Calculated band gap and electron affinity: films that contain germanium

In GPAW, we ran PBE0@PBE calculations on 10 films that contain germanium. The table holds the resulting band gap and electron affinity. The crystal structures were relaxed beforehand with LDA, a different method from the one used for these calculations.

| crystal | crystal structure | film | band gap (eV) | electron affinity (eV) |
|---|---|---|---|---|
| Si3Ge(11-20) | P3m1 | 5.8 Å, H-capped | 3.5 | 2.36 |
| GeSe2(010) | Fdd2 | 9.7 Å | 3.1 | 3.74 |
| Si2GeN4(010) | P2_1/m | 7.4 Å | 3.1 | 3.95 |
| ZnGeAs2(110) | I-42d | 7.9 Å | 1.6 | 4.03 |
| Ge3Se2O4(101) | – | 7 Å, Se at the surface | 2.0 | 4.03 |
| Ge3N4(0001) | P6_3/m | 7.7 Å | 2.9 | 4.26 |
| Ge3S2O4(101) | – | 7 Å, S at the surface | 2.6 | 4.54 |
| HfGeO4(100) | Cmmm | 6.5 Å | 4.3 | 5.40 |
| GeO2(101) | – | 7 Å, O at the surface | 3.5 | 5.71 |
| SiGeO4(100) | Pmn2_1 | 4.1 Å | 2.9 | 5.99 |

In this table, the electron affinity and the band gap show no clear relation. With 4.3 eV, the band gap of HfGeO4(100) is the largest in this table. The band gap of ZnGeAs2(110), 1.6 eV, is the smallest.